# Crystals of two elements, calculated density of states near the Fermi level and net spin moment per atom

The table lists the density of states near the Fermi level and net spin moment per atom of 9 crystals of two elements, calculated with PBE in FLEUR. The structures used here had been relaxed previously with a separate method, PBEsol. Values of the mean atomic mass were not calculated but follow from the composition stated in the formula.

```
crystal             DOS within 0.2 eV of the Fermi level (states/eV per atom)  mean atomic mass (u)  net moment per atom (μB)
CoPt (WC type)                                                          0.963                127.01                     1.098
NiPt (WC type)                                                          1.693                126.89                     0.512
Ni5Pd (P2/m)                                                            1.596                 66.65                     0.599
Co5Cu3 (Fmm2)                                                           0.933                 60.66                     1.011
Mn3Ga (Fm-3m)                                                           1.233                 58.63                     0.818
FeCo3 (Cu3Au type)                                                      1.046                 58.16                     1.803
FeCo2 (P-3m1)                                                           1.024                 57.90                     1.870
MnNi3 (P-6m2)                                                           1.962                 57.75                     0.000
VMn (WC type)                                                           1.650                 52.94                     0.703
```

A higher density of states near the Fermi level tends to accompany a smaller net spin moment per atom, though not in every case. FeCo3 and Co5Cu3 are one exception. FeCo3 has the higher density of states near the Fermi level of the two, 1.046 states/eV per atom compared with 0.933 states/eV per atom, while its net spin moment per atom, 1.803 μB, is larger than that of Co5Cu3, 1.011 μB. The net spin moment per atom is largest for FeCo2, at 1.870 μB, and smallest for MnNi3, at 0.000 μB. Among the crystals, the 4 that contain cobalt average 1.446 μB in net spin moment per atom, against 0.526 μB for the remainder.